# Density of states near the Fermi level and work function of films with (100) faces

The following table gathers 7 films with (100) faces, together with their density of states near the Fermi level and work function as calculated at the rVV10 level in VASP. Before these calculations, all structures were relaxed with a different method, PBE.

| crystal | crystal structure | film | DOS within 0.2 eV of the Fermi level (states/eV per atom) | work function (eV) |
|---|---|---|---|---|
| WMo(100) | Cmmm | 6.3 Å | 1.3 | 4.358 |
| LaMnSi(100) | P4/nmm | 8.0 Å | 1.1 | 3.176 |
| VCo2NiSi2(100) | Pmn2_1 | 3.6 Å | 0.9 | 4.762 |
| ScZr3Si4(100) | Imm2 | 9.5 Å | 0.7 | 4.171 |
| HfSi2(100) | Fddd | 6.3 Å | 0.6 | 4.019 |
| HfSi(100) | Pnma | 6.9 Å | 0.6 | 3.304 |
| Ti3SeO5(100) | – | 14 Å, Se at the surface | 0.3 | 5.642 |

As for the work function, the two ends of the range are marked by Ti3SeO5(100) with 5.642 eV and by LaMnSi(100) with 3.176 eV. If you compare the work function with the density of states near the Fermi level, you will not find a consistent pattern in this table.